## Lattice parameter b and net spin moment per atom of crystals of space group Pmc2_1 that contain phosphorus, calculated values

The table lists the lattice parameter b and net spin moment per atom of 8 crystals of space group Pmc2_1 that contain phosphorus, calculated with PBE in VASP 6.6.1.

```json
[
  {"crystal": "Cr3PtAsP", "b (Å)": 7.949, "net moment per atom (μB)": 0.000},
  {"crystal": "VFe2NiP2", "b (Å)": 6.965, "net moment per atom (μB)": 0.000},
  {"crystal": "Fe2Ni2SiP", "b (Å)": 6.784, "net moment per atom (μB)": 0.462},
  {"crystal": "Fe3NiP2", "b (Å)": 6.514, "net moment per atom (μB)": 0.562},
  {"crystal": "Fe3NiAsP", "b (Å)": 6.746, "net moment per atom (μB)": 0.639},
  {"crystal": "Mn3NiP2", "b (Å)": 6.807, "net moment per atom (μB)": 0.000},
  {"crystal": "Mn2FeCoP2", "b (Å)": 6.662, "net moment per atom (μB)": 0.955},
  {"crystal": "Mn2FeNiP2", "b (Å)": 6.728, "net moment per atom (μB)": 0.997}
]
```

Although their lattice parameter b is almost equal, at 6.784 Å for Fe2Ni2SiP and 6.728 Å for Mn2FeNiP2, the two differ markedly in net spin moment per atom: 0.462 μB against 0.997 μB. Crystals with a larger lattice parameter b tend to have a smaller net spin moment per atom. The tendency does not hold for Mn2FeNiP2 and Fe3NiP2. Although Mn2FeNiP2 has a larger lattice parameter b (6.728 Å, against 6.514 Å for Fe3NiP2), its net spin moment per atom of 0.997 μB is larger than the 0.562 μB of Fe3NiP2.